Calculated values for crystals of space group Cmmm that contain oxygen: density and mean nearest-neighbour distance

Here we turn to 20 crystals of space group Cmmm that contain oxygen. Their density and mean nearest-neighbour distance, as listed in the table, come from calculations with PET-OMat-S performed in UPET.

| crystal | density (g/cm³) | mean nearest-neighbour distance (Å) |
|---|---|---|
| MoS2O9 | 3.588 | 1.691 |
| MoSe2O9 | 4.097 | 1.832 |
| TiSiO4 | 4.138 | 1.840 |
| SiPbO4 | 7.428 | 1.872 |
| ReMoO6 | 5.198 | 1.897 |
| VCrO4 | 4.514 | 1.910 |
| MoTe2O9 | 4.574 | 1.915 |
| NbAlO4 | 4.748 | 1.961 |
| Ta2CuO6 | 8.123 | 1.966 |
| ZrTi3O8 | 4.452 | 1.979 |
| Ta3O7F | 8.217 | 1.986 |
| Ti3TaO8 | 5.652 | 1.988 |
| NbGaO4 | 5.486 | 2.004 |
| LuMoO4 | 7.265 | 2.007 |
| TaNb3O8 | 6.647 | 2.031 |
| Nb3MoO8 | 5.603 | 2.051 |
| MoTeO4 | 5.998 | 2.082 |
| CoNi3O4 | 6.506 | 2.116 |
| Ti2SnPb3O9 | 8.306 | 2.117 |
| TaTeO | 9.508 | 2.324 |

No crystal in the table exceeds TaTeO in mean nearest-neighbour distance (2.324 Å), and none falls below MoS2O9 (1.691 Å). A larger mean nearest-neighbour distance generally goes along with a higher density in this table. The tendency is not without exceptions. Thus NbGaO4 has a larger mean nearest-neighbour distance than SiPbO4 (2.004 Å against 1.872 Å), yet its density is lower: 5.486 g/cm³ compared with 7.428 g/cm³.